# Lattice parameter c and volume per atom of crystals of space group C2/m

We ran revPBE calculations in the unnamed code for 6 crystals of space group C2/m. The table shows the resulting lattice parameter c and volume per atom.

| crystal | c (Å) | volume per atom (Å³) |
|---|---|---|
| Ba2PbBiS6 | 7.53 | 29.554 |
| Ba2PbBiO6 | 6.26 | 17.111 |
| Te | 5.90 | 33.808 |
| Se | 5.21 | 23.848 |
| Li3AlGa2O6 | 5.19 | 9.103 |
| Li3Al2GaO6 | 5.15 | 8.793 |

The volume per atom is largest for Te, with 33.808 Å³, and smallest for Li3Al2GaO6, with 8.793 Å³. Crystals with a larger lattice parameter c mostly have a larger volume per atom as well. Not all crystals follow this. Ba2PbBiS6 has a larger lattice parameter c than Te, 7.53 Å against 5.90 Å. Its volume per atom, 29.554 Å³, is still smaller than the 33.808 Å³ of Te. The lattice parameter c of Se is 5.21 Å, close to the 5.15 Å of Li3Al2GaO6. Yet the volume per atom is 23.848 Å³ for Se and 8.793 Å³ for Li3Al2GaO6.